### Crystals with the rock-salt structure compared by maximum atomic spin moments

We calculate the maximum atomic spin moments of 6 crystals with the rock-salt structure with HSEsol in the unnamed code and collect the values in the table below. All structures were relaxed with PBEsol before these calculations. The formula alone fixes the mean atomic mass, so it is not a calculated result.

```
crystal,mean atomic mass (u),max. spin moment of an atom (μB)
NiO,37.35,1.707
FeO,35.92,3.591
HoN,89.47,3.974
HoBi,186.95,4.020
DyBi,185.74,5.040
TbBi,183.95,6.054
```

The maximum atomic spin moment peaks at 6.054 μB for TbBi and bottoms out at 1.707 μB for NiO. In most pairs of crystals, the one with the larger maximum atomic spin moment also has the higher mean atomic mass.

TbBi breaks the pattern relative to HoBi. Its maximum atomic spin moment is larger (6.054 μB against 4.020 μB), and still its mean atomic mass is lower (183.95 u against 186.95 u). HoN and HoBi match closely in maximum atomic spin moment, 3.974 μB against 4.020 μB, but not in mean atomic mass, 89.47 u against 186.95 u. Averaged over the 3 crystals that contain bismuth, the maximum atomic spin moment is 5.038 μB. The remaining crystals average 3.091 μB.